For 10 crystals of space group P1, I ran r2SCAN+rVV10 calculations in the unnamed code and collected the lattice parameter b, effective hole mass and effective electron mass in the table below.

```
crystal      b (Å)  hole mass (mₑ)  electron mass (mₑ)
Y2TaNbO8      5.18           1.857                 1.5
TaVMoO8       5.39           2.008                 0.8
W3Te2S4       5.67           0.926                 0.7
ScAl3Ga4O12   6.29           3.723                 0.4
ScAlGa2O6     6.30           3.986                 0.4
Sc3AlGa4O12   6.42           4.207                 0.4
Zn2HgS3       6.81           0.571                 0.2
Zn2HgSe3      7.13           0.480                 0.2
Ge2SeS        7.42           0.976                 0.3
Zn2HgTe3      7.64           0.341                 0.1
```

Zn2HgTe3 sits at the low end with an effective electron mass of 0.1 mₑ, and Y2TaNbO8 at the high end with 1.5 mₑ. There is a tendency for the lattice parameter b to be smaller where the effective electron mass is larger. Ge2SeS has a larger effective electron mass than Zn2HgS3 (0.3 mₑ vs. 0.2 mₑ), yet the lattice parameter b of Ge2SeS is larger: 7.42 Å vs. 6.81 Å. The mean effective electron mass is 0.2 mₑ among the 3 crystals that contain zinc and 0.6 mₑ among the others. Calculations of this kind do not show whether all of these crystals can be made, and some of them exist only on paper.